### Calculated elastic constant C11 and Young's modulus for crystals that contain hafnium

Listed here are 13 crystals that contain hafnium with their elastic constant C11 and Young's modulus. These are calculated values, obtained with PBEsol in VASP, not measurements.

| crystal | C11 (GPa) | Young's modulus (GPa) |
|---|---|---|
| ZrHfO4 (I-4m2) | 356.1 | 121.8 |
| HfSnO3 (R3m) | 251.0 | 150.9 |
| Zr2HfPb3O9 (P3m1) | 242.4 | 153.4 |
| HfTiSi (P4/nmm) | 187.6 | 180.7 |
| CaHf2PbO6 (P4/mmm) | 371.5 | 217.3 |
| Ba2HfPbO6 (P4/mmm) | 285.7 | 217.3 |
| Hf2InN (P6_3/mmc) | 290.1 | 242.7 |
| BaSrHfGeO6 (F-43m) | 315.6 | 270.0 |
| HfO2 (fluorite) | 596.0 | 315.3 |
| HfW5N6 (P-6m2) | 607.7 | 370.5 |
| HfVN2 (P4/mmm) | 504.6 | 418.1 |
| Hf2TiN3 (P-3m1) | 511.1 | 444.1 |
| HfMoC2 (P4/mmm) | 538.7 | 486.6 |

The elastic constant C11 ranges from 187.6 GPa for HfTiSi to 607.7 GPa for HfW5N6. As a rule, crystals with a higher Young's modulus also have a higher elastic constant C11, though the tendency is not strict.

HfTiSi and ZrHfO4 show an exception. The Young's modulus is higher for HfTiSi (180.7 GPa, against 121.8 GPa for ZrHfO4), yet the elastic constant C11 of HfTiSi is lower: 187.6 GPa against 356.1 GPa. The same departure from the tendency also appears for BaSrHfGeO6 and CaHf2PbO6: the Young's modulus of BaSrHfGeO6 is higher (270.0 GPa versus 217.3 GPa), but its elastic constant C11 is lower, at 315.6 GPa compared with 371.5 GPa. The 4 crystals that contain nitrogen have a mean elastic constant C11 of 478.4 GPa. For the others the mean is 349.4 GPa.